Listed below are 9 crystals of space group Pm that contain ruthenium with their formation energy and lattice parameter a. All values were computed with PBE using GPAW.

| crystal | formation energy (eV/atom) | a (Å) |
|---|---|---|
| Ni2PdRuGe4 | −0.3179 | 5.72 |
| NiPtRu2Ge4 | −0.3393 | 5.70 |
| ZrRu3Si2Ge2 | −0.3459 | 5.62 |
| Ni3RuSi2Ge2 | −0.3878 | 5.54 |
| Ni2PtRuSi4 | −0.5548 | 5.46 |
| PtIr2RuSi4 | −0.6561 | 5.59 |
| Zr3CoRuWSi3 | −0.7891 | 6.67 |
| Al2RhRu | −0.8815 | 5.20 |
| Zr4Pt3RuSi4 | −1.0983 | 6.64 |

The data give no clear trend of lattice parameter a with formation energy. Crystals that contain zirconium, 3 in number, show a mean lattice parameter a of 6.31 Å, while the others show 5.54 Å.